### Formation energy, density and mean nearest-neighbour distance for a set of crystals that contain zirconium

The table below lists the formation energy, density and mean nearest-neighbour distance of 13 crystals that contain zirconium, all calculated with PBE in VASP 6.6.1.

```
crystal	formation energy (eV/atom)	density (g/cm³)	mean nearest-neighbour distance (Å)
ZrHfNb2O8 (C2/m)	-2.954	6.464	2.07
Zr3HfNi7Ge6 (R-3m)	-0.617	8.598	2.55
ZrHfNb2VN5 (Imm2)	-1.288	8.759	2.18
BaSrZrNbO6 (P4mm)	-3.052	5.863	2.23
ZrSiO4 (F-43m)	-3.041	2.135	1.69
Zr2NbAl9 (C2/m)	-0.449	4.194	2.75
Sr3Zr2Te3S4 (I4mm)	-1.417	4.275	2.72
ZrHf4C4N (R3m)	-1.186	11.528	2.30
ZrTiO2 (P321)	-2.592	5.995	2.11
ZrHfC2 (R-3m)	-0.967	9.524	2.34
ZrHfTi2O8 (P-4m2)	-3.151	6.335	1.99
Zr3SnPb2O9 (P4/mmm)	-2.421	7.192	2.26
ZrNbO4 (P4/nbm)	-2.884	6.094	2.02
```

Crystals with a higher formation energy tend to have a larger mean nearest-neighbour distance as well, though the trend is not strict. This does not hold for ZrNbO4 and BaSrZrNbO6: the formation energy of ZrNbO4 is higher (−2.884 eV/atom compared with −3.052 eV/atom), but its mean nearest-neighbour distance is smaller, 2.02 Å against 2.23 Å. Of all the entries, Zr2NbAl9 shows the largest mean nearest-neighbour distance (2.75 Å) and ZrSiO4 the smallest (1.69 Å).